## Films with (11-20) faces: ionisation energy and band gap

For 10 films with (11-20) faces, the ionisation energy and band gap were calculated with LDA, using SIESTA, and the results are collected in the following table. Structural relaxation was carried out beforehand, with r2SCAN.

```
crystal	crystal structure	film	ionisation energy (eV)	band gap (eV)
ScInN2(11-20)	R-3m	14.8 Å	4.34	0.565
SiGe(11-20)	wurtzite	11.9 Å, H-capped	4.55	1.179
Pb2TeS(11-20)	R-3m	8.9 Å	4.76	1.081
AlGa2SbAs2(11-20)	P3m1	4.1 Å	5.31	1.575
GaAlAs2(11-20)	R3m	6.0 Å	5.33	0.344
CuSiAsS(11-20)	R3m	9.4 Å	5.35	0.339
CdHg2Te3(11-20)	P3m1	4.6 Å	5.43	1.740
AlGaPN(11-20)	P3m1	5.2 Å	5.49	1.074
Al3GaInP5(11-20)	R3m	5.9 Å	5.51	0.475
ScInO3(11-20)	R3m	6.8 Å	6.35	2.297
```

The ionisation energy is highest for ScInO3(11-20), at 6.35 eV, and lowest for ScInN2(11-20), at 4.34 eV. For this set, the ionisation energy and the band gap appear to be unrelated. AlGa2SbAs2(11-20) (ionisation energy 5.31 eV, band gap 1.575 eV) and GaAlAs2(11-20) (ionisation energy 5.33 eV, band gap 0.344 eV) agree closely in the first property and differ clearly in the second.